## Calculated density, mean nearest-neighbour distance and formation energy for crystals of space group P3m1

Calculations with PBEsol in GPAW provide the density, mean nearest-neighbour distance and formation energy of 8 crystals of space group P3m1, which are given in the table below.

```
crystal     density (g/cm³)  mean nearest-neighbour distance (Å)  formation energy (eV/atom)
BaTiSe3                 5.3                                 2.70                     -1.2280
AlIn7Sb5P3              5.3                                 2.64                     -0.0899
CoAuSn2                10.7                                 2.59                     -0.1704
Nb3Al3C4                5.5                                 2.10                      0.0876
ZnSnO2                  6.0                                 2.05                     -1.1654
HfTi2SnO8               2.7                                 1.83                     -2.6103
AlCuO2                  4.6                                 1.83                     -1.6153
HfTi3O8                 2.4                                 1.82                     -3.0225
```

A tendency can be seen in the table: a higher formation energy mostly comes with a higher density. Not every pair follows this pattern. For AlIn7Sb5P3 the formation energy is -0.0899 eV/atom and for ZnSnO2 it is -1.1654 eV/atom, so AlIn7Sb5P3 has the higher formation energy, yet the density of AlIn7Sb5P3, 5.3 g/cm³, is lower than the 6.0 g/cm³ of ZnSnO2. Averaged over the 4 crystals that contain oxygen, the formation energy is -2.1034 eV/atom. For the remaining crystals the mean is -0.3502 eV/atom. The formation energy is highest for Nb3Al3C4, at 0.0876 eV/atom, and lowest for HfTi3O8, at -3.0225 eV/atom.